## Crystals that contain sulfur: minimum direct gaps

The table below gives the minimum direct gaps of 11 crystals that contain sulfur, which I calculated with HSE06 in the unnamed plane-wave code. Before these calculations, I relaxed all structures with r2SCAN+rVV10. Note on the table: the mean atomic mass is taken from the formula and is not a calculated quantity.

```json
[
  {"crystal": "W4Te3Se3S2", "structure": "P3m1", "mean atomic mass (u)": 118, "minimum direct gap (eV)": 0.277},
  {"crystal": "Zr4Te3Se3S2", "structure": "P3m1", "mean atomic mass (u)": 87, "minimum direct gap (eV)": 0.488},
  {"crystal": "HfPtS4", "structure": "C2/m", "mean atomic mass (u)": 84, "minimum direct gap (eV)": 1.769},
  {"crystal": "HfS2", "structure": "R-3m", "mean atomic mass (u)": 81, "minimum direct gap (eV)": 2.728},
  {"crystal": "ZrPtS4", "structure": "C2/m", "mean atomic mass (u)": 69, "minimum direct gap (eV)": 1.692},
  {"crystal": "TiPtS4", "structure": "C2/m", "mean atomic mass (u)": 62, "minimum direct gap (eV)": 1.271},
  {"crystal": "SnPS3", "structure": "Pc", "mean atomic mass (u)": 49, "minimum direct gap (eV)": 2.767},
  {"crystal": "Sc2GeS4", "structure": "R3m", "mean atomic mass (u)": 42, "minimum direct gap (eV)": 1.605},
  {"crystal": "GePS3", "structure": "Pc", "mean atomic mass (u)": 40, "minimum direct gap (eV)": 2.973},
  {"crystal": "SiPS3", "structure": "Pc", "mean atomic mass (u)": 31, "minimum direct gap (eV)": 2.471},
  {"crystal": "CS2", "structure": "rutile", "mean atomic mass (u)": 25, "minimum direct gap (eV)": 3.795}
]
```

Where the minimum direct gap is larger, the mean atomic mass tends to be lower. The tendency does not hold for HfS2 and Sc2GeS4. Although HfS2 has the larger minimum direct gap, 2.728 eV compared with 1.605 eV, its mean atomic mass of 81 u is higher than the 42 u of Sc2GeS4. Mean minimum direct gap: 2.737 eV for the 3 crystals that contain phosphorus, 1.703 eV for the rest.